We calculate the minimum direct gap and mean nearest-neighbour distance of 13 crystals that contain tin with PBE+D3, using GPAW, and collect the values in the table below. The formula alone fixes the mean atomic mass, so this column is not a calculated result.

```
crystal,structure,mean atomic mass (u),minimum direct gap (eV),mean nearest-neighbour distance (Å)
CsSnI3,cubic perovskite,126.46,0.3,3.373
SnC,P3m1,65.36,0.8,2.187
SnSeS,P2/m,76.58,1.0,2.642
SnSe2,CdI2 type,92.22,1.0,2.735
SnS2,Fd-3m,60.94,1.2,2.586
SnSeS,P3m1,76.58,1.3,2.648
SnS2,P6_3mc,60.94,1.5,2.587
SnS2,I-42d,60.94,1.7,2.424
SnS2,CdI2 type,60.94,1.8,2.587
SnO2,I4_1/amd,50.24,1.9,2.071
SnO2,P6_222,50.24,2.0,1.941
SiSnC2,P-4m2,42.70,2.0,1.990
Si4SnC5,I-4,29.11,2.1,1.921
```

CsSnI3 marks the lower end of the minimum direct gap values with 0.3 eV, and Si4SnC5 the upper end with 2.1 eV. Where the minimum direct gap is larger, the mean atomic mass is mostly lower. SnSeS (P2/m) departs from this tendency: its minimum direct gap is larger than that of SnC (1.0 eV against 0.8 eV), yet its mean atomic mass is higher (76.58 u against 65.36 u).